Calculations with PBEsol, carried out in the unnamed plane-wave code, provide the volume per atom, refractive index and minimum direct gap of the 8 crystals of three elements listed below.

```
crystal,volume per atom (Å³),long-wavelength refractive index,minimum direct gap (eV)
LiBF4 (Cmcm),11.01,1.35,8.573
SnSiO4 (P-6m2),22.38,1.51,2.789
MgP2O6 (C2/m),11.50,1.68,5.227
Al3GaO6 (R-3),9.34,1.84,4.848
MgV2O6 (C2/m),13.18,2.02,2.725
Mg8Se3S5 (P3m1),23.86,2.10,2.575
CuScO2 (P6_3/mmc),12.53,2.47,2.328
HfTiO4 (P4/mmm),9.92,2.77,1.378
```

Of the crystals in the table, Mg8Se3S5 has the largest volume per atom, at 23.86 Å³, and Al3GaO6 has the smallest, at 9.34 Å³. The minimum direct gap and the volume per atom of these crystals do not appear to be related in any clear way.